A table of point defects in crystals that contain tin with their maximum shift of a host atom and maximum gap near the Fermi level

Using the unnamed code with LDA, the maximum shift of a host atom and maximum gap near the Fermi level were calculated for each of 9 point defects in crystals that contain tin, and the table records the results.

```
crystal,crystal structure,defect,max. shift of a host atom (Å),max. gap near the Fermi level (eV)
Si7Ge8Sn,F-43m,"Ge-on-Si antisite (site 1 of 2), cell of 32 atoms",0.038,0.3
Ba2TiSnO6,Fm-3m,"Sn-on-Ti antisite, cell of 40 atoms",0.057,2.9
SnPbSeS,–,"S-on-Se antisite, sheet, cell of 36 atoms",0.087,1.1
SiSn3C4,P-43m,"C vacancy, cell of 31 atoms",0.154,1.1
Si7SnC8,F-43m,"H interstitial, cell of 33 atoms",0.203,1.1
Si3SnC4,P-43m,"Si-on-C antisite, cell of 64 atoms",0.269,1.0
HfSi2GeSn2N8,Pm,"N vacancy (site 1 of 8), cell of 27 atoms",0.291,0.9
Sr2HfSnO6,C2/m,"O vacancy (4-fold site), cell of 29 atoms",0.488,2.6
Tl4GeSnF12,P-3m1,"Tl interstitial, cell of 37 atoms",2.247,1.6
```

Knowing the maximum gap near the Fermi level of a crystal in this set did not tell us much about its maximum shift of a host atom. In this set, the maximum shift of a host atom ranged from 0.038 Å for the Ge-on-Si antisite in Si7Ge8Sn to 2.247 Å for the Tl interstitial in Tl4GeSnF12. The 3 crystals that contain germanium had a mean maximum shift of a host atom of 0.859 Å, against 0.210 Å for the rest.